**Lattice parameter a and minimum optical phonon frequency of crystals of space group Fm-3m that contain oxygen**

All entries are calculated values: the lattice parameter a and minimum optical phonon frequency of 11 crystals of space group Fm-3m that contain oxygen, computed with PBEsol using the unnamed code.

| crystal | a (Å) | min. optical phonon at Γ (cm⁻¹) |
|---|---|---|
| LaMg2NbO6 | 8.48 | -297 |
| La2TiCdO6 | 8.07 | -284 |
| Sr2LaNbO6 | 8.56 | -211 |
| YNbPb2O6 | 8.33 | -196 |
| Ba2TaAsO6 | 8.25 | -154 |
| KBaTi2O6 | 7.89 | -112 |
| Sc6Ga2O | 8.66 | 82 |
| Ba2ScTaO6 | 8.19 | 85 |
| Sc6In2O | 8.88 | 105 |
| Sc6Al2O | 8.75 | 106 |
| Ba2TiSiO6 | 7.73 | 151 |

Neither a rising nor a falling trend of the lattice parameter a with the minimum optical phonon frequency can be identified in these data. The largest lattice parameter a in the table belongs to Sc6In2O (8.88 Å), the smallest lattice parameter a to Ba2TiSiO6 (7.73 Å). Among the entries, 3 crystals contain titanium. Their mean lattice parameter a is 7.90 Å, against 8.51 Å for the rest of the table. In the table, negative phonon frequencies stand for imaginary frequencies. Where they occur, the structure is not stable in the given form.